The table lists the bulk modulus, volume per atom, band gap and density of 11 crystals that contain lithium. I calculated all values with AM05 in VASP.

```
crystal,structure,bulk modulus (GPa),volume per atom (Å³),band gap (eV),density (g/cm³)
Na5Li3,Im-3m,9.35,30.5,0.000,0.9
KLi2Sb,Heusler,25.07,23.0,1.450,3.2
NaLi7,Im-3m,12.16,22.8,0.000,0.7
NaLiSe,half-Heusler,27.57,22.5,2.570,2.7
NaLi2AgSe2,P-4m2,37.05,20.9,1.262,4.0
LiMg,CsCl type,26.60,20.1,0.000,1.3
Li2MgHg,P4/mmm,32.20,18.6,0.000,5.3
LiHg,CsCl type,35.06,17.7,0.000,9.8
LiPd2Ge,Heusler,141.49,13.4,0.000,9.0
LiAgF2,P3m1,49.52,12.8,1.682,4.9
LiPd2Si,Heusler,159.14,12.6,0.000,8.1
```

In this set, LiHg has the highest density and NaLi7 the lowest density, with values of 9.8 g/cm³ and 0.7 g/cm³. The density and the bulk modulus tend to move together in this set: crystals with a higher density usually have a higher bulk modulus.

Li2MgHg does not follow this: its density is higher than that of NaLi2AgSe2 (5.3 g/cm³ against 4.0 g/cm³), yet its bulk modulus is lower (32.20 GPa against 37.05 GPa). I split the table into the 4 crystals that contain sodium and the others. The mean density is 2.1 g/cm³ in the first group and 5.9 g/cm³ in the second.